### Table of mean nearest-neighbour distance and in-plane Young's modulus for single layers

Here are mean nearest-neighbour distance and in-plane Young's modulus for 7 single layers. The calculations used PET-OMat-S and were carried out in UPET.

<table>
<tr><th>crystal</th><th>mean nearest-neighbour distance (Å)</th><th>in-plane Young's modulus (N/m)</th></tr>
<tr><td>SnPbI4</td><td>3.236</td><td>14</td></tr>
<tr><td>Sn2SeS</td><td>2.663</td><td>27</td></tr>
<tr><td>ReTeSe</td><td>2.596</td><td>49</td></tr>
<tr><td>GaTlSeS</td><td>2.565</td><td>43</td></tr>
<tr><td>Ge</td><td>2.403</td><td>32</td></tr>
<tr><td>PtO2</td><td>2.050</td><td>127</td></tr>
<tr><td>CuO</td><td>1.945</td><td>77</td></tr>
</table>

The mean nearest-neighbour distance ranges from 1.945 Å for CuO to 3.236 Å for SnPbI4. The mean nearest-neighbour distances mostly run against the in-plane Young's moduli. A crystal with a higher in-plane Young's modulus usually has a smaller mean nearest-neighbour distance. ReTeSe and Ge run against this tendency. The in-plane Young's modulus of ReTeSe is higher, at 49 N/m against 32 N/m. Yet its mean nearest-neighbour distance is larger, at 2.596 Å against 2.403 Å.